The table below lists the shear modulus, elastic constant C44 and mean nearest-neighbour distance of 8 crystals of three elements, calculated with PBEsol in GPAW 26.7.0.

| crystal | structure | shear modulus (GPa) | C44 (GPa) | mean nearest-neighbour distance (Å) |
|---|---|---|---|---|
| Li2AlRh | F-43m | 39.3 | 59.04 | 2.5833 |
| Zn2TeS | R3m | 27.8 | 23.68 | 2.3973 |
| Zr2VN3 | I4/mmm | 144.4 | 104.83 | 2.1507 |
| KNaH2 | P4/mmm | 14.2 | 13.83 | 2.6196 |
| Mg3CdTe4 | P-43m | 12.2 | 17.08 | 2.7874 |
| TaNiSi | half-Heusler | 79.5 | 81.12 | 2.4319 |
| CuAuI2 | R3m | 9.4 | 9.04 | 2.6246 |
| NaTaO3 | cubic perovskite | 116.0 | 78.96 | 2.1393 |

There is a tendency for the mean nearest-neighbour distance to be smaller where the shear modulus is higher. For Li2AlRh and Zn2TeS, the tendency is reversed. Although Li2AlRh has the higher shear modulus (39.3 GPa against 27.8 GPa), its mean nearest-neighbour distance of 2.5833 Å is larger than that of Zn2TeS, 2.3973 Å. Among these crystals, the largest mean nearest-neighbour distance belongs to Mg3CdTe4, at 2.7874 Å, and the smallest to NaTaO3, at 2.1393 Å.